Volume per atom, formation energy and maximum atomic spin moment calculated for crystals of space group Cmcm

The table lists the volume per atom, formation energy and maximum atomic spin moment of 13 crystals of space group Cmcm, calculated with PBE in VASP 6.6.1.

| crystal | volume per atom (Å³) | formation energy (eV/atom) | max. spin moment of an atom (μB) |
|---|---|---|---|
| Mn3Ru2Ge3 | 15.6 | 0.002 | 3.5 |
| LuTl4Ni | 25.5 | 0.022 | 0.0 |
| VMnSi3 | 13.7 | -0.028 | 2.4 |
| Zn2Fe2C | 10.9 | 0.070 | 1.2 |
| V2Al4Au | 15.3 | -0.168 | 0.0 |
| LaAl10Fe2 | 16.1 | -0.350 | 0.0 |
| Y2MnAl9Ir2 | 16.8 | -0.689 | 2.3 |
| Ba3Co4Pt4 | 22.0 | -0.219 | 1.7 |
| CaMn2Ga3 | 18.2 | -0.197 | 2.7 |
| V2PdRh2 | 14.1 | -0.284 | 0.8 |
| Ti3Co2SiGe2 | 14.3 | -0.592 | 0.0 |
| Sc3Cr2Si3 | 16.9 | -0.551 | 1.9 |
| LaIn2Co | 23.5 | -0.247 | 0.3 |

For these crystals, the formation energy and the maximum atomic spin moment appear unrelated.